For 7 crystals that contain calcium, the minimum direct gap and formation energy given here come from AM05 calculations run in Quantum ESPRESSO.

| crystal | structure | minimum direct gap (eV) | formation energy (eV/atom) |
|---|---|---|---|
| CaS | rock salt | 3.07 | -2.11 |
| Ca2AuBrO2 | R-3m | 2.89 | -2.02 |
| Ca2AsI | P3m1 | 2.12 | -1.37 |
| Ca2BiI | P3m1 | 1.59 | -1.13 |
| BaCaLi2As2 | P-3m1 | 0.85 | -0.99 |
| CaCu2S2 | I4/mmm | 0.97 | -0.82 |
| CaAs2C | R-3m | 0.61 | 0.30 |

Crystals with a larger minimum direct gap mostly have a lower formation energy, though not without exception. CaCu2S2 and BaCaLi2As2 go against this tendency: CaCu2S2 has the larger minimum direct gap (0.97 eV against 0.85 eV), yet its formation energy is higher (-0.82 eV/atom against -0.99 eV/atom). Averaged over the 3 crystals that contain arsenic, the formation energy is -0.69 eV/atom, compared with -1.52 eV/atom for the rest. The formation energies span -2.11 eV/atom (CaS) to 0.30 eV/atom (CaAs2C).